**Table of density and volume per atom for crystals of space group F-43m that contain carbon**

The table lists the density and volume per atom of 10 crystals of space group F-43m that contain carbon, calculated with PBE in the unnamed code. The mean atomic mass follows directly from each formula.

| crystal | density (g/cm³) | mean atomic mass (u) | volume per atom (Å³) |
|---|---|---|---|
| C5N | 2.5 | 12.34 | 8.2 |
| Li2GaC6 | 2.4 | 17.30 | 12.0 |
| CrC5 | 2.6 | 18.68 | 11.9 |
| Si4C | 2.5 | 24.87 | 16.7 |
| WB4C | 8.6 | 39.85 | 7.7 |
| Ti5C | 4.4 | 41.89 | 16.0 |
| WSi4C | 6.5 | 51.37 | 13.0 |
| PdBiC4 | 7.9 | 60.57 | 12.7 |
| Sb4C3 | 3.3 | 74.72 | 37.8 |
| Nb4C | 6.2 | 76.73 | 20.6 |

In most cases, the crystals with the larger volume per atom also have the higher mean atomic mass. Compare Li2GaC6 with WB4C: volume per atom 12.0 Å³ against 7.7 Å³, mean atomic mass 17.30 u against 39.85 u. The volume per atom of Li2GaC6 is larger, and still its mean atomic mass is lower. One more counterexample is given by Si4C and PdBiC4. The volume per atom of Si4C, 16.7 Å³, is larger than the 12.7 Å³ of PdBiC4, yet the mean atomic mass of Si4C, 24.87 u, is lower than the 60.57 u of PdBiC4. Sb4C3 has the largest volume per atom, 37.8 Å³, and WB4C the smallest, 7.7 Å³.